# Comparing band gap, ionisation energy and electron affinity across films that contain sulfur

Below are 11 films that contain sulfur. Their band gap, ionisation energy and electron affinity come from calculations with PBEsol in SIESTA 5.4.2. The crystal structures were relaxed with PBE before these calculations.

\begin{tabular}{lrrrrr}
\hline
crystal & crystal structure & film & band gap (eV) & ionisation energy (eV) & electron affinity (eV) \\
\hline
Zn4CdSeS4(11-20) & R3m & 7.9 Å & 2.185 & 5.991 & 3.806 \\
Ge2TeS(010) & Cm & 6.0 Å & 0.844 & 5.022 & 4.178 \\
LaAgSO(100) & P4/nmm & 16.4 Å & 1.180 & 3.923 & 2.744 \\
SnPb4Se3S2(11-20) & R-3m & 4.3 Å & 1.442 & 4.591 & 3.149 \\
In2S3(0001) & R-3c & 8.9 Å & 1.700 & 6.739 & 5.038 \\
ZnCdSeS(11-20) & P3m1 & 8.2 Å & 1.964 & 5.978 & 4.014 \\
CdSnS3(11-20) & R-3 & 6.6 Å & 1.527 & 6.274 & 4.746 \\
In2TeS(100) & Pmn2\_1 & 6.4 Å & 0.411 & 5.306 & 4.895 \\
MgBe2Pb2S5(100) & C2/m & 12.9 Å & 0.789 & 5.419 & 4.630 \\
RbLuSO(11-20) & R3m & 5.5 Å & 2.070 & 3.869 & 1.799 \\
AlCuS2(110) & I-42d & 5.7 Å & 1.115 & 5.692 & 4.577 \\
\hline
\end{tabular}

There is a trend in the table. Crystals with a higher ionisation energy tend to have a larger electron affinity. Zn4CdSeS4(11-20) and In2TeS(100) go against this trend. The ionisation energy of Zn4CdSeS4(11-20) is higher (5.991 eV against 5.306 eV). But its electron affinity is smaller (3.806 eV against 4.895 eV). The same happens with ZnCdSeS(11-20) and MgBe2Pb2S5(100). ZnCdSeS(11-20) has a higher ionisation energy than MgBe2Pb2S5(100), 5.978 eV compared with 5.419 eV. Its electron affinity is smaller, though: 4.014 eV compared with 4.630 eV. In the table, the electron affinity ranges from 1.799 eV for RbLuSO(11-20) to 5.038 eV for In2S3(0001). So In2S3(0001) has the largest electron affinity and RbLuSO(11-20) the smallest electron affinity.